# Maximum zone-centre phonon frequency without LO shift and volume per atom of crystals of space group P-43m

For 14 crystals of space group P-43m we calculated the maximum zone-centre phonon frequency without LO shift and volume per atom with r2SCAN, using the unnamed code. The results are collected in the table below.

```
crystal   max. phonon at Γ, no LO shift (cm⁻¹)  volume per atom (Å³)
In7Au4Pd                                157.38                  22.9
MgHg3Te4                                242.17                  35.1
Ga3InAs4                                251.43                  24.1
Mg3CdTe4                                269.09                  34.1
AlIn3Sb4                                290.61                  33.6
AlIn3As4                                328.01                  26.9
AlIn3P4                                 393.90                  24.3
Si5Ge3                                  473.81                  21.0
Si7Ge                                   507.22                  20.4
GeSn4C3                                 527.49                  18.9
GaIn3N4                                 611.77                  14.4
Nb4GeC3                                 620.77                  16.3
AlB3As4                                 641.96                  16.0
AlIn3N4                                 646.81                  14.1
```

- The volume per atom broadly decreases as the maximum zone-centre phonon frequency without LO shift increases across the table.
- The comparison of AlIn3Sb4 with In7Au4Pd runs counter to this trend. Although AlIn3Sb4 has the higher maximum zone-centre phonon frequency without LO shift of the two (290.61 cm⁻¹ against 157.38 cm⁻¹), its volume per atom is larger (33.6 Å³ against 22.9 Å³).
- The same holds for AlIn3As4 relative to Ga3InAs4. Although the maximum zone-centre phonon frequency without LO shift of AlIn3As4 (328.01 cm⁻¹) is higher than that of Ga3InAs4 (251.43 cm⁻¹), the volume per atom of AlIn3As4 (26.9 Å³) is larger than that of Ga3InAs4 (24.1 Å³).
- AlIn3N4 shows the highest maximum zone-centre phonon frequency without LO shift (646.81 cm⁻¹) and In7Au4Pd the lowest (157.38 cm⁻¹).